Density of states near the Fermi level, surface energy and maximum atomic spin moment of films with (001) faces

Listed below are 7 films with (001) faces with their density of states near the Fermi level, surface energy and maximum atomic spin moment, as calculated with PBEsol in VASP 6.6.1.

```
crystal        crystal structure    film  DOS within 0.2 eV of the Fermi level (states/eV per atom)  surface energy (J/m²)  max. spin moment of an atom (μB)
NiPt3(001)                  C2/c   6.6 Å                                                      1.790                  1.911                              0.98
Fe2Si(001)                I4/mmm  13.2 Å                                                      0.926                  3.162                              2.19
MnFe2Co2(001)               C2/m  13.3 Å                                                      1.116                  2.920                              2.60
Co(001)                      fcc  15.7 Å                                                      1.171                  2.921                              1.82
Ni3Pt2(001)                 C2/m   4.1 Å                                                      1.761                  2.507                              0.90
Fe(001)                      bcc   5.6 Å                                                      1.517                  3.046                              2.85
CoIr2(001)                  C2/c  10.8 Å                                                      1.317                  2.547                              1.45
```

Of the crystals listed, Fe2Si(001) had the highest surface energy, 3.162 J/m², and NiPt3(001) had the lowest surface energy, 1.911 J/m². A larger maximum atomic spin moment mostly went together with a higher surface energy. The tendency did not hold for NiPt3(001) and Ni3Pt2(001). With a larger maximum atomic spin moment (0.98 μB against 0.90 μB), NiPt3(001) nevertheless had the lower surface energy of the two (1.911 J/m² against 2.507 J/m²). A mean surface energy of 3.043 J/m² was found for the 3 crystals that contain iron, compared with 2.471 J/m² for the remainder.